## Crystals that contain zinc: volume per atom and density from calculation

Using VASP, the volume per atom and density of the 13 crystals that contain zinc collected in this table were computed with PBE. As for the mean atomic mass, it is fixed by the formula and does not depend on the calculations.

| crystal | volume per atom (Å³) | density (g/cm³) | mean atomic mass (u) |
|---|---|---|---|
| Mg3ZnS4 (P-4m2) | 22.33 | 2.5 | 33 |
| ZnBe3Se (P6/mmm) | 17.89 | 3.2 | 34 |
| Zn4H (P-43m) | 13.21 | 6.6 | 53 |
| KZn2 (R-3m) | 32.78 | 2.9 | 57 |
| ZnCd2S3 (P1) | 24.12 | 4.4 | 64 |
| ZnCu (P6_3/mmc) | 13.76 | 7.8 | 64 |
| Zn4Se3S (I-42m) | 22.69 | 4.9 | 66 |
| Zn5BiO (P4) | 18.79 | 7.0 | 79 |
| ZnIn (rock salt) | 23.17 | 6.5 | 90 |
| Zn5Be2CdHg4Te12 (P1) | 31.09 | 6.2 | 116 |
| ZnW (Fd-3m) | 15.40 | 13.4 | 125 |
| ZnOs2 (cubic Laves) | 16.06 | 15.4 | 149 |
| ZnOs3 (Cu3Au type) | 14.41 | 18.3 | 159 |

Moving to entries with a higher mean atomic mass, one usually finds that the density is higher as well. This does not hold for Zn5Be2CdHg4Te12 compared with ZnCu. With a higher mean atomic mass, 116 u versus 64 u, Zn5Be2CdHg4Te12 nonetheless has a lower density, 6.2 g/cm³ versus 7.8 g/cm³.

Because density equals the mean atomic mass divided by the volume per atom, Zn5Be2CdHg4Te12 can be less dense than ZnCu while having heavier atoms. Each atom of Zn5Be2CdHg4Te12 occupies 31.09 Å³ against 13.76 Å³, and this accounts for the difference. Averaged over the 3 entries that contain sulfur, the density is 3.9 g/cm³, whereas the remaining crystals average 8.7 g/cm³.